We compute the change in volume per atom and density of states near the Fermi level of 10 point defects in crystals that contain indium with PBEsol, using VASP 6.6.1, and collect the results in the table below.

| crystal | crystal structure | defect | change in volume (%) | DOS within 0.4 eV of the Fermi level (states/eV per atom) |
|---|---|---|---|---|
| Zr2InC | P6_3/mmc | B-doped, cell of 32 atoms | 0.901 | 0.4 |
| In3Bi2Sb | P3m1 | 8.33% Ge | −0.623 | 0.2 |
| CaIn2Si2 | P4mm | 25% La | 0.903 | 0.2 |
| Li2Ga2InAs | P3m1 | Si-doped, cell of 36 atoms | −0.413 | 0.3 |
| In2AsN | P3m1 | 5.56% Cd | −0.306 | 0.1 |
| GaIn2SbAs2 | P3m1 | Ge-doped, cell of 24 atoms | −0.619 | 0.1 |
| Nb2InC | P6_3/mmc | 25% Cd | −0.068 | 0.4 |
| AlIn2PN2 | P3m1 | Ge-doped, cell of 36 atoms | 0.522 | 0.1 |
| Hf2InC | P6_3/mmc | 6.25% Ta | −0.865 | 0.3 |
| GaInSbP | P3m1 | Ge-doped, cell of 36 atoms | −0.595 | 0.2 |

The table spans change in volume per atom values between −0.865 %, for Hf2InC with 6.25% Ta, and 0.903 %, for CaIn2Si2 with 25% La. Across the table, the change in volume per atom gives no clear indication of the density of states near the Fermi level.